The table lists the band gaps of 6 crystals with the zinc-blende structure, as calculated with r2SCAN in Quantum ESPRESSO 7.5. The geometries used here were obtained from an earlier relaxation with PBEsol. Values of mean atomic mass are taken from the formula and were not calculated.

| crystal | band gap (eV) | mean atomic mass (u) |
|---|---|---|
| TaC | 0.0 | 96 |
| CuBr | 1.1 | 72 |
| CuCl | 1.1 | 49 |
| CuI | 1.8 | 95 |
| ZnS | 2.7 | 49 |
| BN | 5.0 | 12 |

Of the listed crystals, BN has the largest band gap, at 5.0 eV, and TaC the smallest, at 0.0 eV. In general, the mean atomic mass is lower where the band gap is larger. One exception is given by CuI and CuCl, with values of band gap of 1.8 eV and 1.1 eV and values of mean atomic mass of 95 u and 49 u. Here the crystal with the larger band gap, CuI, has the higher mean atomic mass.